Here you find 19 crystals that contain tin with their formation energy and volume per atom, all calculated with PBEsol using VASP.

| crystal | formation energy (eV/atom) | volume per atom (Å³) |
|---|---|---|
| GeSn3O8 (P3) | -1.40 | 22.1 |
| Sn6SbAs3 (R-3m) | 0.17 | 31.2 |
| SrSnO3 (I4/mcm) | -2.34 | 13.3 |
| ZnSn4Se5 (I4/mmm) | -0.40 | 25.2 |
| TiNi2SnO6 (R3) | -1.69 | 10.4 |
| MoSnSe4 (I-4) | -0.16 | 29.8 |
| SiGe2Sn3N6 (C2/m) | -0.04 | 12.1 |
| SiGe2Sn (Pm) | 0.07 | 24.6 |
| Au2SnS3 (Imm2) | -0.08 | 23.1 |
| Co3Au3Sn2 (Pmm2) | 0.15 | 15.7 |
| Cs2SnPbBr5Cl (Amm2) | -1.40 | 38.7 |
| Si5Sn2C (P-42m) | 0.36 | 20.0 |
| DyAuSn (P6_3mc) | -0.87 | 23.0 |
| Ni3Sn2P2 (R-3m) | -0.31 | 15.1 |
| Sn4Sb3As (Pm-3m) | -0.02 | 27.1 |
| Co2Ag5Pd2Sn3 (P3m1) | -0.02 | 16.5 |
| CuAg4AuSn4 (Pm) | 0.03 | 20.7 |
| Zn2CdSnO4 (P3m1) | -1.18 | 14.3 |
| Si7Sn (R-3m) | 0.07 | 21.3 |

The volume per atom and formation energy columns show no clear relation to each other.